Results for crystals of space group Immm that contain platinum: volume per atom, minimum optical phonon frequency and lattice parameter c

For 6 crystals of space group Immm that contain platinum, the table lists volume per atom, minimum optical phonon frequency and lattice parameter c. These are calculated values, obtained with PET-OMAD-S in UPET.

| crystal | volume per atom (Å³) | min. optical phonon at Γ (cm⁻¹) | c (Å) |
|---|---|---|---|
| Na2PtO2 | 13.6 | 82.27 | 9.436 |
| VPt2 | 14.2 | 108.18 | 8.290 |
| Na2PtS2 | 19.7 | 85.44 | 8.461 |
| NbPt2 | 15.5 | 101.95 | 8.459 |
| Cs2PtS2 | 27.9 | 51.90 | 10.248 |
| Cu2Pt | 12.6 | 128.86 | 7.894 |

Sorted by lattice parameter c, the crystals stand in precisely the reverse of the order they take when sorted by minimum optical phonon frequency. Cs2PtS2 has the largest lattice parameter c in the table, at 10.248 Å, and Cu2Pt the smallest, at 7.894 Å.